**Crystals that contain sulfur, with computed bulk modulus and elastic constant C11**

The table below lists the bulk modulus and elastic constant C11 of 7 crystals that contain sulfur, as calculated with r2SCAN in VASP.

| crystal | bulk modulus (GPa) | C11 (GPa) |
|---|---|---|
| Hg6Se5S (R3) | 50 | 68.40 |
| SrS (rock salt) | 52 | 119.77 |
| Cd2SeS (P3m1) | 55 | 77.11 |
| Ge2TeS (P4/mmm) | 58 | 115.44 |
| Cd4SeS3 (P3m1) | 58 | 81.21 |
| GeS (rock salt) | 69 | 187.95 |
| WS2 (Fd-3m) | 84 | 150.93 |

At one end of the range lies WS2, whose bulk modulus of 84 GPa is the highest in the table. At the other end lies Hg6Se5S, with 50 GPa. On the whole, a higher elastic constant C11 is accompanied by a higher bulk modulus, though some exceptions occur. An exception to this is found in SrS and Cd4SeS3. The elastic constant C11 of SrS is higher (119.77 GPa against 81.21 GPa), yet its bulk modulus is lower, at 52 GPa compared with 58 GPa. A mean bulk modulus of 54 GPa is obtained for the 3 crystals that contain selenium, and one of 66 GPa for the rest.